The 15 films that contain cobalt in the table come with their density of states near the Fermi level, surface energy and net spin moment per atom. These are PBEsol results from GPAW.

```
crystal,crystal structure,film,DOS within 0.2 eV of the Fermi level (states/eV per atom),surface energy (J/m²),net moment per atom (μB)
Fe2CoRh(110),Heusler,6.1 Å,0.78,2.36,2.15
LaCo2P2(101),I4/mmm,10.6 Å,0.79,1.53,0.00
Al2CoAg(110),P4mm,4.5 Å,0.82,1.28,0.00
Al2Co(11-20),CdI2 type,4.1 Å,0.90,1.77,0.31
NbFeCoSi(110),F-43m,4.1 Å,0.91,2.15,0.00
Co2Cu(001),P2/m,6.1 Å,1.00,1.96,1.15
AlCo2Cu(001),C2/c,6.2 Å,1.03,1.78,0.64
FeCo(001),P2/c,5.7 Å,1.08,2.92,2.24
Al2CoIr(110),P4/mmm,4.1 Å,1.09,2.42,0.24
Fe2Co3(001),C2/m,7.9 Å,1.09,3.04,2.04
Co5Pd(110),P4/mmm,3.6 Å,1.12,2.56,1.59
CoCu3(111),Cu3Au type,8.2 Å,1.18,1.83,0.34
CoPt(001),Pmma,9.1 Å,1.25,2.12,1.21
CoNiCu(010),Imm2,5.3 Å,1.26,2.47,0.79
CoRh(10-10),NiAs type,6.8 Å,1.44,2.31,1.18
```

A larger net spin moment per atom mostly goes with a higher surface energy here. An example against the trend: Co2Cu(001) has a net spin moment per atom of 1.15 μB, Al2CoIr(110) one of 0.24 μB. The surface energy of Co2Cu(001) is 1.96 J/m², which is lower than 2.42 J/m² for Al2CoIr(110). The 4 crystals that contain iron have a mean net spin moment per atom of 1.61 μB. The others average 0.68 μB.